### Work function and maximum atomic spin moment of films with (110) faces

We calculated the work function and maximum atomic spin moment of 11 films with (110) faces with LDA, using SIESTA 5.4.2, and collected the results in the table below. The geometries used here had been relaxed with PBEsol first.

| crystal | crystal structure | film | work function (eV) | max. spin moment of an atom (μB) |
|---|---|---|---|---|
| CoMoSi(110) | half-Heusler | 5.8 Å | 4.8 | 0.0 |
| VPtSi(110) | half-Heusler | 4.1 Å | 4.5 | 1.1 |
| FeCo2Ni(110) | P4/mmm | 6.9 Å | 4.7 | 2.9 |
| FeNiB(110) | Fmmm | 7.1 Å | 4.6 | 2.8 |
| CoNiSi2(110) | Pmm2 | 6.5 Å | 5.0 | 0.0 |
| MnRh2Sn(110) | Heusler | 8.8 Å | 4.7 | 3.9 |
| TiCo(110) | CsCl type | 6.2 Å | 4.0 | 0.0 |
| FeCo(110) | CsCl type | 8.0 Å | 4.9 | 2.8 |
| Ni(110) | fcc | 7.3 Å | 4.4 | 0.8 |
| ZnCrFeCo(110) | F-43m | 6.1 Å | 4.4 | 3.4 |
| MnZn2Au(110) | P4/mmm | 3.9 Å | 4.6 | 3.7 |

The largest work function belongs to CoNiSi2(110) (5.0 eV), the smallest work function to TiCo(110) (4.0 eV). In this set, the maximum atomic spin moment and the work function seem to vary independently of each other.